**Nickel-doped crystals that contain iridium: calculated substitution energy and distance to the site's neighbours**

Calculated with r2SCAN in the unnamed plane-wave code, the substitution energy and distance to the site's neighbours of 8 nickel-doped crystals that contain iridium are collected in the table below.

```
crystal	crystal structure	defect	substitution energy (eV)	mean distance to neighbours (Å)
IrRuSi2	P4/mmm	Ni-doped, cell of 32 atoms	-0.35	2.690
Al4CoCu2Ir	Cmm2	Ni-doped, cell of 32 atoms	0.09	2.735
PtIrMo6	Pm-3	Ni-doped, cell of 32 atoms	0.52	2.715
Ir3W	P6_3/mmc	Ni-doped, cell of 24 atoms	0.57	2.709
Ir3Mo	P6_3/mmc	Ni-doped, cell of 24 atoms	0.58	2.706
PaIr3	P4/mmm	Ni-doped, +2.4% biaxial strain in the (001) plane, cell of 32 atoms	0.70	2.873
Al2Ir	P4/mmm	Ni-doped, cell of 24 atoms	1.07	2.554
Ti2Al2RhIrRu2	I4mm	Ni-doped, cell of 32 atoms	1.32	2.788
```

Substitution energy ranges from -0.35 eV for Ni-doped IrRuSi2 up to 1.32 eV for Ni-doped Ti2Al2RhIrRu2. In this set, knowing the substitution energy of a crystal says little about its distance to the site's neighbours.